**Computed mean nearest-neighbour distance and surface energy for films that contain phosphorus**

The table lists the mean nearest-neighbour distance and surface energy of 12 films that contain phosphorus, calculated with SevenNet-0 in SevenNet.

| crystal | crystal structure | film | mean nearest-neighbour distance (Å) | surface energy (J/m²) |
|---|---|---|---|---|
| CdSiP2(11-20) | R3m | 3.9 Å | 2.263 | 0.20 |
| BiPO4(001) | Cmcm | 3.6 Å | 1.666 | 0.31 |
| AlGaPN(11-20) | P3m1 | 8.9 Å | 1.992 | 0.41 |
| Ga2SbP(11-20) | R3m | 6.2 Å | 2.432 | 0.42 |
| In5AsP2N2(100) | I-4m2 | 7.9 Å | 2.324 | 0.45 |
| In5AsP4(100) | Imm2 | 6.4 Å | 2.564 | 0.50 |
| AlInAsP(11-20) | R3m | 8.2 Å | 2.422 | 0.56 |
| AlP(11-20) | wurtzite | 5.8 Å | 2.342 | 0.78 |
| Al5As4P(100) | I-4 | 8.9 Å | 2.425 | 1.09 |
| MoP(10-10) | NiAs type | 11.1 Å | 2.428 | 1.15 |
| ZrRuP(001) | Pnma | 3.6 Å | 2.441 | 1.66 |
| TaNbAsP(100) | Imm2 | 10.0 Å | 2.532 | 1.83 |

Crystals with a larger mean nearest-neighbour distance tend to have a higher surface energy as well. Ga2SbP(11-20) is an exception: its mean nearest-neighbour distance is larger than that of AlP(11-20) (2.432 Å against 2.342 Å), yet its surface energy is lower (0.42 J/m² against 0.78 J/m²). Another counterexample concerns In5AsP4(100) and MoP(10-10). Although In5AsP4(100) has the larger mean nearest-neighbour distance of the two (2.564 Å versus 2.428 Å), its surface energy is lower (0.50 J/m² versus 1.15 J/m²).